We calculated the maximum zone-centre phonon frequency without LO shift, density, volume per atom and minimum optical phonon frequency of 15 crystals that contain palladium with PET-OMAD-S. The calculations used UPET. The table gives the results.

```
crystal       structure  max. phonon at Γ, no LO shift (cm⁻¹)  density (g/cm³)  volume per atom (Å³)  min. optical phonon at Γ (cm⁻¹)
Y2InPdSi4        P4/mmm                                   301              5.8                 18.15                            -63.5
Y2InPdPb4        P4/mmm                                   158             10.3                 24.70                             43.8
SrCuPdGe2         I-4m2                                   214              7.1                 18.73                             53.1
PdPtSi            P-62m                                   381             12.9                 14.18                             53.8
InPd2As          Pmn2_1                                   229              9.6                 17.41                             73.6
ZnPd2Bi         Heusler                                   123             11.8                 17.21                             79.2
SrPd2       cubic Laves                                   219              8.5                 19.59                             81.6
PdSb          NiAs type                                   198              9.4                 20.17                             89.3
LaPd2Si2         I4/mmm                                   359              7.6                 17.71                            112.8
NbPd2              Immm                                   196             11.1                 15.27                            129.5
LiCuPd2         Heusler                                   389              9.1                 12.87                            144.1
LiPd3        Cu3Au type                                   366              9.8                 13.87                            150.6
CoPdO2             R-3m                                   690              8.1                 10.06                            153.4
HfPdSi     half-Heusler                                   274              9.6                 18.00                            196.9
Be5Pd             F-43m                                   878              4.8                  8.79                            272.1
```

Y2InPdPb4 has the largest volume per atom, 24.70 Å³. Be5Pd has the smallest volume per atom, 8.79 Å³. In most cases, a higher maximum zone-centre phonon frequency without LO shift goes with a smaller volume per atom. An exception is Y2InPdSi4. Its maximum zone-centre phonon frequency without LO shift of 301 cm⁻¹ is higher than the 196 cm⁻¹ of NbPd2. Its volume per atom of 18.15 Å³ is larger than the 15.27 Å³ of NbPd2. On average, the volume per atom is 20.09 Å³ for the 3 crystals that contain indium. For the rest, it is 15.54 Å³. Negative entries in the table denote imaginary phonon frequencies. These indicate that the structure is not stable in this form.